The table lists 12 crystals of space group Pnnm with their lattice parameter c, maximum zone-centre phonon frequency without LO shift and mean nearest-neighbour distance. All values were calculated with SevenNet-l3i5 in SevenNet.

```
crystal,c (Å),"max. phonon at Γ, no LO shift (cm⁻¹)",mean nearest-neighbour distance (Å)
La4Te3N2,4.20,466.6,2.69
MnCrSb2,4.07,201.8,2.73
NiPtSn2,4.11,224.3,2.66
LiPtGe2,4.31,483.5,2.55
GeC,3.24,1008.7,1.78
AuPtGe2,3.92,212.3,2.62
RuAs2,3.02,293.1,2.47
La4Se3N2,4.13,484.2,2.62
FeSe2,3.61,312.9,2.37
La4N2O3,3.67,537.1,2.41
SiC,3.09,821.2,1.77
CuAuSn2,4.33,170.4,2.73
```

Crystals with a larger mean nearest-neighbour distance tend to have a lower maximum zone-centre phonon frequency without LO shift. The rule is not strict. La4Se3N2 is an exception. Its mean nearest-neighbour distance is larger than that of FeSe2 (2.62 Å against 2.37 Å). Yet its maximum zone-centre phonon frequency without LO shift is higher: 484.2 cm⁻¹ against 312.9 cm⁻¹. Likewise, compare La4Te3N2 with AuPtGe2. With 2.69 Å, La4Te3N2 has the larger mean nearest-neighbour distance, while AuPtGe2 has 2.62 Å. Still, the maximum zone-centre phonon frequency without LO shift of La4Te3N2 is higher: 466.6 cm⁻¹, whereas AuPtGe2 has 212.3 cm⁻¹.